For 6 crystals that contain gallium, the table gives the density and mean nearest-neighbour distance. These are calculated values, obtained with PET-OMAD-S in UPET 0.3.1. The mean atomic mass is included for reference and follows from the formula, not from any calculation.

```
crystal           mean atomic mass (u)  density (g/cm³)  mean nearest-neighbour distance (Å)
Al3GaSb3P (Pm)                      68             4.28                                2.516
KGaS2 (I-42d)                       43             2.90                                2.489
Ga4SnSe7 (Pc)                       79             5.02                                2.428
AlGa2SbP2 (P3m1)                    58             4.26                                2.397
Al2Ga2P3N (Pm)                      38             3.51                                2.151
ScGa2B3N6 (P3m1)                    25             4.66                                1.695
```

Crystals with a larger mean nearest-neighbour distance mostly have a higher mean atomic mass as well, though the trend is not strict. The trend does not hold for Al3GaSb3P and Ga4SnSe7. With 2.516 Å against 2.428 Å, Al3GaSb3P has the larger mean nearest-neighbour distance, and still its mean atomic mass, at 68 u, is lower than that of Ga4SnSe7, at 79 u. The crystals Al3GaSb3P and KGaS2 have nearly the same mean nearest-neighbour distance, 2.516 Å and 2.489 Å, but clearly different values of mean atomic mass, 68 u and 43 u.